### Films with (10-10) faces, density of states near the Fermi level, work function and mean nearest-neighbour distance

The table gives density of states near the Fermi level, work function and mean nearest-neighbour distance for 10 films with (10-10) faces, calculated with PBE in GPAW.

\begin{tabular}{lrrrrr}
\hline
crystal & crystal structure & film & DOS within 0.2 eV of the Fermi level (states/eV per atom) & work function (eV) & mean nearest-neighbour distance (Å) \\
\hline
Nb2C(10-10) & CdI2 type & 10.8 Å & 0.70 & 3.3 & 2.1580 \\
Ta4V2C3(10-10) & – & 8 Å, V at the surface & 0.69 & 3.4 & 2.1173 \\
Ti9Ta2(10-10) & – & 14 Å, Ta at the surface & 1.20 & 3.9 & 2.6586 \\
NbVC2(10-10) & R-3m & 5.3 Å & 0.51 & 4.2 & 1.9727 \\
NiPdBi2(10-10) & P-3m1 & 11.0 Å & 0.70 & 4.2 & 2.7032 \\
TaSiC2(10-10) & P6\_3mc & 5.6 Å & 0.41 & 4.2 & 1.8958 \\
Ti9Mo2(10-10) & – & 14 Å, Mo at the surface & 1.31 & 4.3 & 2.5887 \\
TaVC2(10-10) & R-3m & 5.3 Å & 0.50 & 4.3 & 1.9754 \\
CoSn(10-10) & P6/mmm & 6.1 Å & 1.21 & 4.3 & 2.5435 \\
IrTe2(10-10) & CdI2 type & 10.2 Å & 0.53 & 4.8 & 2.6035 \\
\hline
\end{tabular}

Mean nearest-neighbour distance and density of states near the Fermi level tend to rise together in this table. An exception is NiPdBi2(10-10). Its mean nearest-neighbour distance, 2.7032 Å, is larger than that of Ti9Mo2(10-10), 2.5887 Å, but its density of states near the Fermi level, 0.70 states/eV per atom, is lower than the 1.31 states/eV per atom of Ti9Mo2(10-10). With mean nearest-neighbour distance 2.5887 Å for Ti9Mo2(10-10) and 2.6035 Å for IrTe2(10-10), the two are close, yet their densities of states near the Fermi level differ clearly: 1.31 states/eV per atom against 0.53 states/eV per atom.